Crystals of space group Cm: density, formation energy and volume per atom

For 11 crystals of space group Cm we ran PBE calculations in GPAW 26.7.0. The table shows the resulting density, formation energy and volume per atom. The mean atomic mass in the table is not a calculated result. It follows directly from the formula.

```
crystal,density (g/cm³),formation energy (eV/atom),volume per atom (Å³),mean atomic mass (u)
PbBi3,9.7,0.0701,35.73,208.53
Bi3P,8.6,0.0862,31.59,164.48
Ru2MoSi4Ge2,7.1,-0.2759,14.50,61.74
Cd5Hg3Te8,6.3,-0.3605,36.19,136.54
MgCd5O6,5.9,-1.2573,15.99,56.86
GaCd2CuSe4,5.3,-0.5116,26.16,84.25
AlGa2InSbAs3,4.9,-0.2901,26.61,78.47
ZnFeSeS,4.6,-0.4243,21.07,58.06
Sr2ZnPdSi6,4.5,-0.3583,19.20,51.55
Cs2Fe2I3Cl3,4.0,-1.0671,35.75,86.46
Si8Ge3C3,3.4,0.4404,16.68,34.19
```

Crystals with a higher density tend to have a higher mean atomic mass as well, though not in every case. Not every pair follows this. For MgCd5O6 the density is 5.9 g/cm³ and the mean atomic mass is 56.86 u. For Cs2Fe2I3Cl3 they are 4.0 g/cm³ and 86.46 u. So the higher density here comes with the lower mean atomic mass. Why is Cs2Fe2I3Cl3 less dense than MgCd5O6 when its atoms are heavier? The answer lies entirely in the volume. Each atom in Cs2Fe2I3Cl3 takes up 35.75 Å³, in MgCd5O6 only 15.99 Å³. PbBi3 comes out on top in density, at 9.7 g/cm³, while Si8Ge3C3 sits at the bottom with 3.4 g/cm³. With PBE, expect volumes a little above the measured ones and densities a little below.